# Table of elastic constant C13, Young's modulus and elastic constant C12 for crystals that contain selenium

Calculations with PBE+D3(BJ) in CP2K 2026.2 gave the elastic constant C13, Young's modulus and elastic constant C12 shown here. The table contains 9 crystals that contain selenium.

```
crystal,C13 (GPa),Young's modulus (GPa),C12 (GPa)
Cd4TeSe2S (P3m1),34.9,29.79,42.4
In2SeS (P-6m2),14.7,39.30,23.0
ZnHgSe2 (P3m1),37.6,46.00,43.1
GaInSeS (P-6m2),12.5,46.45,24.2
AlInSe3 (P6_3/mmc),35.2,58.41,67.5
Sb2Se3 (R-3m),26.0,68.78,24.6
Cd3TeSe2 (P-3m1),46.7,72.75,42.5
GaCu2BSe4 (I-4),63.8,88.48,63.1
Zn3TeSe2 (P-3m1),49.1,89.99,52.3
```

Crystals with a higher elastic constant C12 mostly have a higher elastic constant C13 as well. This is a tendency, and exceptions occur. AlInSe3 and Cd3TeSe2 go against this tendency. AlInSe3 has the higher elastic constant C12 of the two (67.5 GPa against 42.5 GPa). Yet its elastic constant C13 is lower (35.2 GPa against 46.7 GPa). A mean elastic constant C12 of 29.9 GPa holds for the 3 crystals that contain sulfur. The remaining crystals give a mean of 48.9 GPa. The elastic constant C12 ranges from 23.0 GPa for In2SeS to 67.5 GPa for AlInSe3.